## Table: lattice parameter a and elastic constant C11 of crystals with the Heusler structure

Below are the lattice parameter a and elastic constant C11 of 7 crystals with the Heusler structure. None of these values is measured: each was calculated with MACE-MPA-0, using MACE.

```
crystal	a (Å)	C11 (GPa)
CsNa2P	7.5627	41
RbLi2Sb	7.3722	55
Sc2AgAu	6.8465	113
TiTaMo2	6.4171	309
ZrCo2Sn	6.2631	200
FeCoPt2	6.0829	109
HfVMn2	6.0285	313
```

The lattice parameter a and the elastic constant C11 broadly move in opposite directions. A crystal with a larger lattice parameter a will usually have a lower elastic constant C11, though not always. TiTaMo2 and FeCoPt2 go against this tendency. The lattice parameter a is larger for TiTaMo2 (6.4171 Å) than for FeCoPt2 (6.0829 Å), whereas the elastic constant C11 of TiTaMo2, 309 GPa, is higher than that of FeCoPt2, 109 GPa. Of the crystals in the table, HfVMn2 has the highest elastic constant C11 (313 GPa) and CsNa2P the lowest elastic constant C11 (41 GPa). Compare FeCoPt2 and HfVMn2. Their lattice parameters a are close, 6.0829 Å and 6.0285 Å, yet their elastic constants C11 are not: 109 GPa for FeCoPt2 against 313 GPa for HfVMn2.